Calculated values of the electron affinity, band gap and ionisation energy are reported for 11 films with (11-20) faces. All calculations were performed with VASP at the HSE06 level. All calculations were carried out on structures previously relaxed with PBE.

```
crystal,crystal structure,film,electron affinity (eV),band gap (eV),ionisation energy (eV)
Mg2Sn2TeSeC2(11-20),–,"8 Å, Se at the surface",4.547,0.3,4.84
Si2Sn(11-20),P3m1,"8.3 Å, H-capped",3.243,1.8,5.07
In2CS(11-20),R3m,7.7 Å,4.134,1.2,5.30
Al2GaSb3(11-20),P3m1,4.4 Å,3.531,1.9,5.48
Mg2Sn2As3P(11-20),–,"9 Å, P at the surface",4.421,1.2,5.59
GaIn2As2P(11-20),P3m1,4.2 Å,3.368,2.3,5.68
AlB3N4(11-20),P3m1,6.8 Å,2.750,3.4,6.16
Na3I2Cl(11-20),P-3m1,8.8 Å,2.135,4.4,6.53
AlN(11-20),wurtzite,6.3 Å,2.704,4.0,6.67
Mg2SeS(11-20),P3m1,4.1 Å,2.961,3.9,6.81
MgCdS2(11-20),P3m1,6.2 Å,3.322,3.6,6.87
```

As a general tendency, crystals whose band gap is larger have a smaller electron affinity. An exception is provided by GaIn2As2P(11-20) and Si2Sn(11-20): GaIn2As2P(11-20) has the larger band gap (2.3 eV against 1.8 eV), yet its electron affinity is larger (3.368 eV against 3.243 eV). When the crystals are divided according to whether they contain tin, mean band gaps of 1.1 eV (for the 3 that do) and 3.1 eV (for the others) are obtained.